Calculated minimum direct gaps: crystals of space group P4/mmm that contain nitrogen

The table below lists the minimum direct gaps of 9 crystals of space group P4/mmm that contain nitrogen, calculated with HSE06 in the unnamed plane-wave code. The crystal structures were relaxed beforehand with PBEsol, a different method from the one used for these calculations. The mean atomic mass follows from the formula of each crystal, so it is not a calculated result.

| crystal | mean atomic mass (u) | minimum direct gap (eV) |
|---|---|---|
| ScAlN2 | 25 | 1.8 |
| ScGaN2 | 36 | 1.5 |
| YAlN2 | 36 | 1.5 |
| Y2Sc5GaN8 | 37 | 1.1 |
| YScN2 | 40 | 0.9 |
| ScInN2 | 47 | 2.1 |
| Sr6CSN2 | 60 | 0.5 |
| Sr6SeCN2 | 64 | 0.5 |
| Sr6TeCN2 | 69 | 0.6 |

Moving one element down its group does not shift the minimum direct gap in a single direction, as the series ScAlN2 1.8 eV, ScGaN2 1.5 eV, ScInN2 2.1 eV shows. On the whole, the mean atomic mass falls as the minimum direct gap rises: where the minimum direct gap is larger, the mean atomic mass is mostly lower. One exception is ScInN2, whose minimum direct gap of 2.1 eV is larger than the 1.5 eV of ScGaN2, whilst its mean atomic mass, 47 u, is higher than 36 u.